## Computed formation energy, bulk modulus and transverse speed of sound for crystals of space group C2

For 10 crystals of space group C2 we calculated the formation energy, bulk modulus and transverse speed of sound with PET-MAD-S 1.6, using UPET 0.3.1. The results are collected in the table below.

```
crystal        formation energy (eV/atom)  bulk modulus (GPa)  transverse speed of sound (km/s)
Cu3AuSn4                          -0.0167                83.7                               1.7
Mg10GaTl                          -0.0218                37.4                               2.3
Mg10TlPb                          -0.0271                40.1                               2.1
Al2Ga2Bi2SbP                      -0.1644                51.9                               2.3
Ge2Se3S                           -0.3366                21.8                               1.9
Mg3ZnSi2Sn2N8                     -0.8184               155.2                               4.3
Ga3InCd2S8                        -0.8272                40.0                               2.2
Al2In2SeS5                        -0.9234                88.4                               2.9
TaNb3P4                           -1.0838               170.0                               3.6
GeSn3F8                           -2.3544                15.0                               1.2
```

Broadly speaking, the bulk modulus follows the transverse speed of sound: where one is higher, the other is usually higher. This tendency is not without exceptions. Mg10GaTl has a higher transverse speed of sound than Cu3AuSn4 (2.3 km/s against 1.7 km/s), yet its bulk modulus is lower (37.4 GPa against 83.7 GPa). At 4.3 km/s, the transverse speed of sound of Mg3ZnSi2Sn2N8 is the highest in the set. The lowest value, 1.2 km/s, belongs to GeSn3F8.